Using UPET 0.3.1 and PET-OMat-S, we calculated the density and Young's modulus of 10 crystals of four elements, and the table that follows lists them for each crystal.

| crystal | structure | density (g/cm³) | Young's modulus (GPa) |
|---|---|---|---|
| ZrHf5CN5 | Cm | 12.39 | 365.98 |
| AlRhRuMo | P4mm | 9.58 | 285.73 |
| Hf2Co4Si3Ge | Amm2 | 9.12 | 232.76 |
| FeCoNiCu | Pmn2_1 | 8.73 | 176.28 |
| TiW2MoSi8 | Cmmm | 7.42 | 349.04 |
| Ti2TaNbB8 | Pmmm | 7.07 | 529.85 |
| Zr2TiPdSi4 | Pm | 5.71 | 134.93 |
| VSi2BiO8 | I-4m2 | 5.40 | 195.40 |
| AlGaAuP3 | P3m1 | 5.07 | 75.76 |
| MnSnAs2O8 | C2/m | 4.60 | 104.49 |

On the whole, the Young's modulus rises along with the density: where the density is higher, the Young's modulus is usually higher too. You can see an exception in AlRhRuMo and Ti2TaNbB8: AlRhRuMo has the higher density of the two, 9.58 g/cm³ compared with 7.07 g/cm³, and still its Young's modulus (285.73 GPa) is lower than that of Ti2TaNbB8 (529.85 GPa).

Whether all of these crystals can be made is not something these calculations reveal, and some exist only on paper.